Calculated values of the elastic constant C13, elastic constant C33 and bulk modulus are reported for 9 crystals of three elements. The unnamed code was used throughout, with rVV10 as the method. The values of the mean atomic mass follow from the formula of each crystal and are not computed quantities.

```
crystal,C13 (GPa),C33 (GPa),bulk modulus (GPa),mean atomic mass (u)
ZnCoSe2 (P-4m2),15.89,31.0,26,70.56
Zr2Te3Se (P3m1),15.05,39.5,33,107.37
Ga2TeSe2 (R-3m),21.98,38.9,38,85.00
Cu2SnCl6 (R-3),8.59,30.2,21,50.94
WMoTe4 (P-3m1),14.31,50.5,41,131.70
CdGe2I6 (P-3m1),11.05,28.9,20,113.23
CdPbS2 (P4/mmm),27.58,123.7,60,95.93
CdGeS2 (P4/mmm),32.95,136.5,68,62.29
WMoSe4 (P-3m1),14.13,55.6,51,99.28
```

A higher elastic constant C13 is generally accompanied by a higher bulk modulus, although the trend is not strict. A deviation is observed for ZnCoSe2 compared with WMoSe4. Its elastic constant C13 is higher (15.89 GPa against 14.13 GPa), but its bulk modulus (26 GPa) is lower than that of WMoSe4 (51 GPa). The lowest elastic constant C13 is obtained for Cu2SnCl6, with 8.59 GPa, and the highest for CdGeS2, with 32.95 GPa.